We calculated the surface energy, band gap and mean nearest-neighbour distance of 11 films that contain calcium with r2SCAN+rVV10 in the unnamed plane-wave code. The table gives the values.

| crystal | crystal structure | film | surface energy (J/m²) | band gap (eV) | mean nearest-neighbour distance (Å) |
|---|---|---|---|---|---|
| Ca2PtO4(100) | Pbam | 8.6 Å | 2.229 | 0.5 | 2.084 |
| Ca2SnO4(100) | Pbam | 14.3 Å | 1.954 | 2.1 | 2.127 |
| CaSnO3(11-20) | R-3 | 11.0 Å | 1.475 | 2.9 | 2.076 |
| SrCaCu2P2(11-20) | P-3m1 | 8.0 Å | 1.249 | 0.9 | 2.468 |
| Ca4P2O(100) | I4/mmm | 6.8 Å | 1.231 | 0.0 | 2.505 |
| Ca4As2O(100) | I4/mmm | 6.7 Å | 1.213 | 0.0 | 2.555 |
| Ca3Ag3SbAs2(10-10) | P-62m | 18.7 Å | 1.137 | 0.0 | 2.812 |
| Sr2Ca2BiSbO(100) | I4mm | 11.9 Å | 1.105 | 0.0 | 2.739 |
| BaSrCa2Sb2O(100) | I4mm | 9.6 Å | 1.006 | 0.4 | 2.735 |
| CaF2(110) | fluorite | 20.7 Å | 0.855 | 6.5 | 2.319 |
| CaClF(11-20) | P6_3/mmc | 7.9 Å | 0.705 | 6.1 | 2.407 |

We compared the 7 crystals that contain oxygen with the rest: their mean band gap was 0.8 eV, compared with 3.4 eV for the others. Across the table, the mean nearest-neighbour distance was generally smaller for crystals whose band gap was larger. The tendency did not hold for CaClF(11-20) and Ca2PtO4(100). Although the band gap of CaClF(11-20) was larger (6.1 eV, compared with 0.5 eV), its mean nearest-neighbour distance came out larger (2.407 Å, compared with 2.084 Å).